### Calculated transverse speed of sound and lattice parameter a for crystals of space group P-4m2 that contain selenium

Listed here are 8 crystals of space group P-4m2 that contain selenium, each with its transverse speed of sound and lattice parameter a as calculated in LAMMPS at the Stillinger-Weber level.

| crystal | transverse speed of sound (km/s) | a (Å) |
|---|---|---|
| Hg4Te3Se | 1.37 | 4.499 |
| Hg6SeS5 | 1.72 | 4.166 |
| Cd4Te3Se | 1.94 | 4.498 |
| Zn3HgSe4 | 2.00 | 4.069 |
| Cd2TeSe | 2.04 | 4.418 |
| ZnCdSe2 | 2.30 | 4.148 |
| Zn3CdSe4 | 2.30 | 4.083 |
| Zn4TeSeS2 | 2.70 | 4.016 |

The highest transverse speed of sound in the table belongs to Zn4TeSeS2 (2.70 km/s), and the lowest to Hg4Te3Se (1.37 km/s). There is a general tendency for the transverse speed of sound to be lower in crystals whose lattice parameter a is larger, with some exceptions. ZnCdSe2 and Zn3HgSe4 break the pattern: ZnCdSe2 has the larger lattice parameter a of the two (4.148 Å versus 4.069 Å), and still its transverse speed of sound (2.30 km/s) is higher than that of Zn3HgSe4 (2.00 km/s). Averaged over the 3 crystals that contain mercury, the transverse speed of sound is 1.70 km/s, compared with 2.26 km/s for the rest. Although the lattice parameter a of Hg6SeS5 (4.166 Å) is almost equal to that of ZnCdSe2 (4.148 Å), the two crystals differ markedly in transverse speed of sound: 1.72 km/s against 2.30 km/s.